Below you find the effective electron mass, band gap and effective hole mass for 9 crystals that contain zinc. The numbers are calculated values. We used GLLB-SC in GPAW 26.7.0. The structures used here come from an earlier relaxation with r2SCAN. No calculation is behind the mean atomic mass. You can read it off the formula.

| crystal | structure | electron mass (mₑ) | band gap (eV) | hole mass (mₑ) | mean atomic mass (u) |
|---|---|---|---|---|---|
| Zn2GeSnO6 | R3 | 0.26 | 3.8 | 2.68 | 41.8 |
| Zn3MoN4 | Pmn2_1 | 1.62 | 3.4 | 1.46 | 43.5 |
| MgSc4ZnO8 | F-43m | 0.57 | 6.5 | 1.36 | 28.4 |
| Zn2CdHg2PbS6 | P1 | 0.47 | 1.5 | 0.65 | 87.0 |
| Mg2ZnHgTe3S | Pmm2 | 0.15 | 1.4 | 0.57 | 91.2 |
| MgZnCd4S6 | P3m1 | 0.21 | 2.7 | 0.57 | 61.0 |
| ZnSe | P3m1 | 0.12 | 2.3 | 0.28 | 72.2 |
| Zn4TeSe3 | P-43m | 0.11 | 1.9 | 0.25 | 78.3 |
| ZnCdTe2 | Cm | 0.09 | 1.5 | 0.24 | 108.2 |

In most cases a larger effective electron mass goes with a larger effective hole mass. The tendency does not always hold. For MgSc4ZnO8 the effective electron mass is 0.57 mₑ, for Zn2GeSnO6 it is 0.26 mₑ. The effective hole mass of MgSc4ZnO8 is 1.36 mₑ, which is smaller than the 2.68 mₑ of Zn2GeSnO6. The largest effective hole mass belongs to Zn2GeSnO6 (2.68 mₑ). The smallest effective hole mass belongs to ZnCdTe2 (0.24 mₑ).